**Fermi velocity, Poisson's ratio, lattice parameter a and Young's modulus across crystals with the Heusler structure**

The numbers below are calculated, not measured: Fermi velocity, Poisson's ratio, lattice parameter a and Young's modulus for 9 crystals with the Heusler structure, obtained with PBEsol in VASP 6.6.1.

```
crystal  mean Fermi velocity (×10⁵ m/s)  Poisson's ratio  a (Å)  Young's modulus (GPa)
ScAlNi2                            4.95            0.308   5.98                  166.1
ScInNi2                            4.94            0.311   6.19                  153.4
ScGaNi2                            4.76            0.336   5.96                  145.3
LiNi2Ge                            4.86            0.354   5.60                  130.1
NbAlCu2                            2.97            0.383   6.04                  117.0
ScZn2Ni                            5.06            0.390   6.10                   77.3
ZnNi2Pb                            5.93            0.428   6.10                   56.3
LiLuCu2                            5.44            0.478   6.36                    9.1
CdCu2Pb                           11.28            0.495   6.57                    2.2
```

On the whole, lattice parameter a and Fermi velocity rise together here. Where the lattice parameter a is larger, the Fermi velocity is usually higher as well. For NbAlCu2 and LiNi2Ge, the lattice parameter a is 6.04 Å and 5.60 Å, and the Fermi velocity is 2.97 ×10⁵ m/s and 4.86 ×10⁵ m/s. Here the crystal with the larger lattice parameter a has the lower Fermi velocity, against the tendency. In this set, CdCu2Pb has the highest Fermi velocity, 11.28 ×10⁵ m/s, and NbAlCu2 the lowest, 2.97 ×10⁵ m/s.